Elastic constant C12 and mean nearest-neighbour distance, crystals of four elements

For 9 crystals of four elements, elastic constant C12 and mean nearest-neighbour distance as calculated with PBEsol using VASP 6.6.1.

<table>
<tr><th>crystal</th><th>C12 (GPa)</th><th>mean nearest-neighbour distance (Å)</th></tr>
<tr><td>Cs2NaYBr6 (Fm-3m)</td><td>8.0</td><td>3.0068</td></tr>
<tr><td>NaLiAg2Se2 (P4mm)</td><td>20.7</td><td>2.7672</td></tr>
<tr><td>Ca6SiSnO2 (P4/mmm)</td><td>24.8</td><td>2.5529</td></tr>
<tr><td>Sn2Pb3Se3S2 (R3m)</td><td>28.7</td><td>2.9618</td></tr>
<tr><td>SrCaPI (P4/mmm)</td><td>34.0</td><td>3.0589</td></tr>
<tr><td>CaGaSnH (P3m1)</td><td>36.4</td><td>2.1416</td></tr>
<tr><td>Cd5HgTe4Se2 (P3m1)</td><td>37.4</td><td>2.7268</td></tr>
<tr><td>CsYCdN2 (P-4m2)</td><td>54.4</td><td>2.4912</td></tr>
<tr><td>BaZrP2O8 (P-3m1)</td><td>75.7</td><td>1.6954</td></tr>
</table>

Mostly, a crystal with a larger mean nearest-neighbour distance has a lower elastic constant C12. Against the trend, SrCaPI has a larger mean nearest-neighbour distance than NaLiAg2Se2, 3.0589 Å against 2.7672 Å, while its elastic constant C12 of 34.0 GPa is higher than the 20.7 GPa of NaLiAg2Se2.